## Table of maximum zone-centre phonon frequency without LO shift and elastic constant C11 for crystals of space group F-43m

The table lists the maximum zone-centre phonon frequency without LO shift and elastic constant C11 of 16 crystals of space group F-43m, calculated with PBEsol in VASP 6.6.1.

\begin{tabular}{lrr}
\hline
crystal & max. phonon at Γ, no LO shift (cm⁻¹) & C11 (GPa) \\
\hline
Be5Pt & 887 & 410.65 \\
TaAlCuPt & 257 & 219.79 \\
MgIn4CdO8 & 610 & 188.96 \\
NbMnAlCo & 337 & 376.57 \\
BeFeNiSi & 437 & 331.42 \\
TaRuW2 & 196 & 456.55 \\
CuAgPdBi & 131 & 109.17 \\
SrMgFeH6 & 1755 & 135.69 \\
Li2InCd & 320 & 54.09 \\
AlNiAg2 & 235 & 139.74 \\
WTeS & 419 & 77.60 \\
Na2InPb & 153 & 25.09 \\
Li2TlCd & 302 & 46.16 \\
TiTaW2 & 266 & 346.97 \\
Li2InAg & 353 & 61.35 \\
LiMgPdSb & 328 & 90.24 \\
\hline
\end{tabular}

SrMgFeH6 had the highest maximum zone-centre phonon frequency without LO shift, 1755 cm⁻¹, and CuAgPdBi the lowest, 131 cm⁻¹. No clear relation between elastic constant C11 and maximum zone-centre phonon frequency without LO shift showed up in this table.